### Computed values for point defects in crystals that contain sulfur: maximum shift of a host atom, outward shift of the neighbours, defect formation energy and maximum gap near the Fermi level

For 8 point defects in crystals that contain sulfur I ran r2SCAN+D3(BJ) calculations in the unnamed code. The table shows the resulting maximum shift of a host atom, outward shift of the neighbours, defect formation energy and maximum gap near the Fermi level.

```
crystal	crystal structure	defect	max. shift of a host atom (Å)	mean outward shift of neighbours (Å)	defect formation energy (eV)	max. gap near the Fermi level (eV)
W2Mo2TeS7	P3m1	Mo vacancy (site 1 of 2), cell of 35 atoms	0.3	0.02	6.5	0.4
WMoSe2S2	P3m1	S-on-Se antisite (site 3 of 4), cell of 36 atoms	0.0	-0.03	-0.6	0.6
WMo3S8	Imm2	W-on-Mo antisite (site 1 of 2), cell of 24 atoms	0.0	0.00	0.2	1.0
Mo4TeSe4S3	Pm	Te-on-Se antisite (site 1 of 4), cell of 24 atoms	0.1	0.04	0.9	0.7
HfSn2SeS5	P3m1	S-on-Se antisite, cell of 36 atoms	0.0	-0.02	-0.3	1.2
Hf2SeS3	P3m1	Se vacancy, cell of 23 atoms	0.0	0.00	4.1	1.1
GaIn3Se3S	P3m1	In vacancy (next to 1 In and 3 Se), cell of 31 atoms	1.3	0.06	3.2	0.4
W2MoSeS5	–	W vacancy (next to 5 S and 1 Se), sheet, cell of 26 atoms	0.3	0.02	6.7	0.6
```

Of all the entries, the In vacancy in GaIn3Se3S comes out with the largest outward shift of the neighbours (0.06 Å), while the smallest outward shift of the neighbours belongs to the S-on-Se antisite in WMoSe2S2 (−0.03 Å). I see a tendency for a larger maximum shift of a host atom to come with a larger outward shift of the neighbours, with a few entries that don't follow it. I'd point to the Mo vacancy in W2Mo2TeS7 and the Te-on-Se antisite in Mo4TeSe4S3 as one exception. The maximum shift of a host atom is 0.3 Å for the Mo vacancy in W2Mo2TeS7 and 0.1 Å for the Te-on-Se antisite in Mo4TeSe4S3, while the outward shift of the neighbours is 0.02 Å for the Mo vacancy in W2Mo2TeS7 and 0.04 Å for the Te-on-Se antisite in Mo4TeSe4S3, so the outward shift of the neighbours of the Mo vacancy in W2Mo2TeS7 is smaller despite its larger maximum shift of a host atom.

The defects are neutral, and their energies refer to atoms exchanged with the pure elements.